Table of minimum direct gaps for crystals of four elements

Calculated minimum direct gaps (method optB88-vdW, code SIESTA) are tabulated for 10 crystals of four elements. All calculations start from structures previously relaxed with LDA. Mean atomic masses are taken from the chemical formula, not calculated.

```
crystal              mean atomic mass (u)  minimum direct gap (eV)
KTlTeCl6 (P4_2/mmc)                 64.86                     2.42
SrCaPb2O6 (I-42m)                   63.81                     0.34
SrCaHf2O6 (I-42m)                   58.07                     4.28
Sr2ZrPbO6 (P4/mmm)                  56.97                     2.26
Sr2ZrHfO6 (P4/mmm)                  54.09                     3.63
La2YScO6 (Cm)                       50.77                     3.55
Sr2ZrSnO6 (P4/mmm)                  48.12                     4.00
SrCaSn2O6 (I-42m)                   46.11                     2.31
BaSrTi2O6 (P4/mmm)                  41.67                     1.98
Sr2ZrTiO6 (P4/mmm)                  41.03                     2.55
```

In the table, SrCaPb2O6 has the smallest minimum direct gap, 0.34 eV, and SrCaHf2O6 the largest, 4.28 eV. In this set, knowing the minimum direct gap gives no useful indication of the mean atomic mass. These calculations do not show whether all of these crystals can be made. Some exist only on paper.